Computed minimum direct gap and ionisation energy across films with (0001) faces

The minimum direct gap and ionisation energy of 8 films with (0001) faces follow, all computed in Quantum ESPRESSO with PBE.

| crystal | crystal structure | film | minimum direct gap (eV) | ionisation energy (eV) |
|---|---|---|---|---|
| SiSn(0001) | P-6m2 | 14.1 Å, H-capped | 0.21 | 4.431 |
| SrCdPbP2(0001) | – | 15 Å, Pb at the surface | 0.36 | 3.456 |
| TiC(0001) | P6_3/mmc | 4.3 Å | 1.01 | 4.413 |
| Al5Ga2N7(0001) | – | 15 Å, Ga at the surface | 2.41 | 4.734 |
| Sc2O3(0001) | R-3c | 4.8 Å | 2.86 | 3.942 |
| SiO2(0001) | P3_221 | 5.5 Å | 3.49 | 8.277 |
| AlN(0001) | P6_3/mmc | 6.3 Å | 3.76 | 5.411 |
| Y2O3(0001) | P-3m1 | 11.8 Å | 4.18 | 6.321 |

Crystals with a larger minimum direct gap tend to have a higher ionisation energy as well. Exceptions exist, among them Sc2O3(0001) and SiSn(0001). The minimum direct gap of Sc2O3(0001) is larger (2.86 eV versus 0.21 eV), while its ionisation energy is lower (3.942 eV versus 4.431 eV). The highest ionisation energy belongs to SiO2(0001) (8.277 eV), the lowest to SrCdPbP2(0001) (3.456 eV). Splitting the table gives a mean ionisation energy of 6.180 eV for the 3 crystals that contain oxygen and 4.489 eV for the rest.